Effective electron mass, mean nearest-neighbour distance and formation energy for crystals of space group P3m1

The table lists effective electron mass, mean nearest-neighbour distance and formation energy for 20 crystals of space group P3m1. I calculated all values with rev-vdW-DF2 in VASP 6.6.1.

| crystal | electron mass (mₑ) | mean nearest-neighbour distance (Å) | formation energy (eV/atom) |
|---|---|---|---|
| GaBN2 | 0.37 | 1.70 | 0.04 |
| Zn2GeO3 | 0.28 | 2.01 | −1.29 |
| WMo2O6 | 0.65 | 2.04 | −2.08 |
| CdSn3O4 | 0.41 | 2.20 | −1.23 |
| ZnPbS2 | 0.42 | 2.47 | −0.61 |
| Ga3In5S8 | 0.15 | 2.47 | −0.63 |
| W2TeS3 | 0.45 | 2.48 | −0.68 |
| W2Se3S | 0.49 | 2.50 | −0.65 |
| Mo2TeSe2S | 0.69 | 2.53 | −0.63 |
| W2Mo2Te3Se5 | 0.73 | 2.60 | −0.42 |
| ZrSn4Se2S8 | 0.55 | 2.61 | −0.71 |
| Hf2Se3S | 0.46 | 2.63 | −1.44 |
| Sn3Se2S4 | 0.35 | 2.64 | −0.44 |
| Mo4Te5Se3 | 0.59 | 2.64 | −0.39 |
| Zr2Sn3Se5S5 | 0.61 | 2.64 | −0.88 |
| Hf4Se7S | 0.43 | 2.65 | −1.39 |
| W2Te3Se | 0.44 | 2.68 | −0.16 |
| Ge2BiSbS5 | 0.23 | 2.71 | −0.38 |
| ZnPbTe2 | 0.30 | 2.78 | −0.26 |
| Sr3SnI8 | 0.43 | 3.26 | −1.72 |

The effective electron mass and the formation energy show no clear connection here. W2Mo2Te3Se5 has the largest effective electron mass in the table, 0.73 mₑ. Ga3In5S8 has the smallest, 0.15 mₑ. Mean effective electron mass: 0.67 mₑ for the 4 crystals that contain molybdenum, 0.40 mₑ for the rest. These results say nothing about whether each crystal can actually be made, and some have never left paper.